### Crystals of space group P3m1 that contain copper: maximum atomic spin moment, density of states near the Fermi level, degree of spin polarisation near the Fermi level and Fermi velocity

All the values in the table below come from calculations, not measurements: r2SCAN in the unnamed plane-wave code was used to work out the maximum atomic spin moment, density of states near the Fermi level, degree of spin polarisation near the Fermi level and Fermi velocity of 8 crystals of space group P3m1 that contain copper. The crystal structures used here had already been relaxed with PBEsol, which is a different method.

<table>
<tr><th>crystal</th><th>max. spin moment of an atom (μB)</th><th>DOS within 0.2 eV of the Fermi level (states/eV per atom)</th><th>degree of spin polarisation (%)</th><th>mean Fermi velocity (×10⁵ m/s)</th></tr>
<tr><td>CoCu2Ag</td><td>2.02</td><td>0.461</td><td>41.4</td><td>5.74</td></tr>
<tr><td>TaCo2Cu</td><td>1.99</td><td>0.711</td><td>36.4</td><td>3.61</td></tr>
<tr><td>CoCuAg</td><td>2.00</td><td>0.590</td><td>55.1</td><td>4.94</td></tr>
<tr><td>TiCo2Cu</td><td>1.90</td><td>0.617</td><td>28.1</td><td>3.44</td></tr>
<tr><td>GaCuO2</td><td>0.15</td><td>0.331</td><td>51.9</td><td>1.54</td></tr>
<tr><td>FeNiCu</td><td>2.82</td><td>0.621</td><td>53.4</td><td>4.38</td></tr>
<tr><td>Co2CuW</td><td>1.99</td><td>0.856</td><td>44.2</td><td>3.12</td></tr>
<tr><td>CoCu2Ru</td><td>1.89</td><td>0.653</td><td>16.7</td><td>4.28</td></tr>
</table>

The Fermi velocity ranges from 1.54 ×10⁵ m/s for GaCuO2 up to 5.74 ×10⁵ m/s for CoCu2Ag. The maximum atomic spin moment and the Fermi velocity tend to rise together in this table, although not without exception. Compare Co2CuW with CoCu2Ru. Although Co2CuW has the larger maximum atomic spin moment of the two (1.99 μB and 1.89 μB), its Fermi velocity of 3.12 ×10⁵ m/s is lower than the 4.28 ×10⁵ m/s of CoCu2Ru. Compare CoCu2Ag with TaCo2Cu. Their maximum atomic spin moment is almost identical, at 2.02 μB and 1.99 μB, yet the Fermi velocity is 5.74 ×10⁵ m/s for CoCu2Ag and 3.61 ×10⁵ m/s for TaCo2Cu.